Density and lattice parameter a in a set of crystals of space group P-43m that contain nitrogen

For 8 crystals of space group P-43m that contain nitrogen, the table gives the density and lattice parameter a. These values come from calculations with MACE-MPA-0+D3(BJ), carried out in MACE 0.3.16. Unlike the other columns, the mean atomic mass needs no calculation beyond the chemical formula.

```
crystal,mean atomic mass (u),density (g/cm³),a (Å)
B4PN3,14.5,3.238,3.9062
Al4AsN3,28.1,3.704,4.6542
B4AsN3,20.0,4.292,3.9572
GaB3N4,19.8,4.651,3.8366
B4As3N,35.3,4.967,4.5515
Ga3BN4,34.5,5.910,4.2645
In4PN3,66.5,6.281,5.2015
GaIn3N4,58.8,6.693,4.8861
```

The mean atomic mass and the lattice parameter a tend to move together. A higher mean atomic mass usually comes with a larger lattice parameter a, but not in every case. One exception is GaB3N4 compared with B4PN3. Although the mean atomic mass of GaB3N4 is higher, at 19.8 u against 14.5 u, its lattice parameter a of 3.8366 Å is smaller than the 3.9062 Å of B4PN3.